### Crystals of space group P4/mmm: calculated longitudinal speed of sound, elastic constant C44 and shear modulus

Here we compare 18 crystals of space group P4/mmm in terms of their longitudinal speed of sound, elastic constant C44 and shear modulus. The values were computed with PET-OMAD-S, using UPET.

```
crystal     longitudinal speed of sound (km/s)  C44 (GPa)  shear modulus (GPa)
Sc2AlGaN4                                 9.32     165.28               158.50
TiMoN2                                    7.80      77.28               116.09
ZrSiN2                                    7.28      35.52                79.47
ScInN2                                    7.18     118.10               116.38
Al3Cu                                     5.88      34.93                38.72
AgRu3                                     5.71     131.61               117.18
Ti2TaRu3                                  5.55      89.87                89.51
TiTa2Ru3                                  5.06      87.93                73.01
SrAgO2                                    4.99      23.98                47.16
ScHfRu2                                   4.89      53.90                73.63
TaNbMo2                                   4.87      40.98                54.89
AlPt5P                                    4.49      70.33                78.05
Cd3SnS4                                   4.39      25.00                31.38
Hf3Pd5                                    4.12      55.72                48.04
ZnSnSe2                                   3.89      18.18                25.67
ZnNiAu2                                   3.88      71.42                49.99
Li2MgBi                                   3.69      26.34                28.15
Cs2GaTlCl6                                3.12       7.75                10.81
```

In this set, no crystal exceeds Sc2AlGaN4 in elastic constant C44 (165.28 GPa), and none falls below Cs2GaTlCl6 (7.75 GPa). As a rule, crystals with a higher shear modulus also tend to have a higher elastic constant C44, though the tendency is not strict. One exception is ZrSiN2: its shear modulus of 79.47 GPa is higher than that of ZnNiAu2 (49.99 GPa), but its elastic constant C44, 35.52 GPa, is lower than the 71.42 GPa of ZnNiAu2. Averaged over the 3 crystals that contain scandium, the elastic constant C44 is 112.43 GPa, compared with 53.12 GPa for the remaining ones.